Worked example: band gaps of crystals that contain nitrogen

This table gives calculated values of band gaps for 6 crystals that contain nitrogen. The calculations were done with HSE06 in VASP 6.6.1. The crystal structures used here had already been relaxed with PBEsol, which is a different method. Only the mean atomic mass column was not calculated in this way: it is taken from the formula.

```
crystal    structure  mean atomic mass (u)  band gap (eV)
ScAl2InN4       P2/m                    34          3.118
Sc4AlInN6         Pm                    34          1.995
AlB4As4N         R3m                    38          1.487
GaN        NiAs type                    42          2.644
ScInN2         P-3m1                    47          1.779
Zr2SN2         P-3m1                    49          1.481
```

Of the crystals in the table, ScAl2InN4 has the largest band gap, at 3.118 eV, and Zr2SN2 has the smallest, at 1.481 eV. The band gap and the mean atomic mass tend to move in opposite directions in this table, although not without exception. Compare GaN with Sc4AlInN6. Although GaN has the larger band gap of the two (2.644 eV and 1.995 eV), its mean atomic mass of 42 u is higher than the 34 u of Sc4AlInN6. Compare AlB4As4N with Zr2SN2. Their band gap is almost identical, at 1.487 eV and 1.481 eV, yet the mean atomic mass is 38 u for AlB4As4N and 49 u for Zr2SN2.